**Crystals of two elements: formation energy and mean nearest-neighbour distance**

Below you'll find 13 crystals of two elements with their formation energy and mean nearest-neighbour distance. These are calculated values. The method was PET-OMat-S, run in UPET. Unlike the other columns, the mean atomic mass is fixed by the formula.

```
crystal             formation energy (eV/atom)  mean nearest-neighbour distance (Å)  mean atomic mass (u)
Ce3Al (P6_3/mmc)                       -0.1550                                 3.09                111.84
Ti2In5 (P4/mbm)                        -0.1537                                 3.00                 95.69
Ta3Ge (Cu3Au type)                     -0.0551                                 2.91                153.87
WMo3 (P-1)                             -0.0063                                 2.74                117.92
Al5W (R32)                             -0.1417                                 2.73                 53.12
Cu3Sn (Fm-3m)                           0.0559                                 2.66                 77.34
Co2Pd (Immm)                            0.0607                                 2.50                 74.76
Mn3Pt (P6_3/mmc)                       -0.2102                                 2.47                 89.97
Pt2Si (Pnnm)                           -0.4862                                 2.43                139.41
Co4Ag (C2)                              0.2461                                 2.42                 68.72
CoNi (CsCl type)                        0.1543                                 2.42                 58.81
AlNi (P-3m1)                           -0.1700                                 2.41                 42.84
Al3Co2 (C2/m)                          -0.3688                                 2.41                 39.76
```

Pt2Si has a mean nearest-neighbour distance of 2.43 Å and Co4Ag one of 2.42 Å, nearly the same. The mean atomic mass is 139.41 u for Pt2Si but 68.72 u for Co4Ag. Crystals with a larger mean nearest-neighbour distance mostly have a higher mean atomic mass as well. It is a tendency, not a strict rule. Al5W and Pt2Si go against this. Al5W has the larger mean nearest-neighbour distance, 2.73 Å against 2.43 Å. Yet its mean atomic mass is lower, 53.12 u against 139.41 u.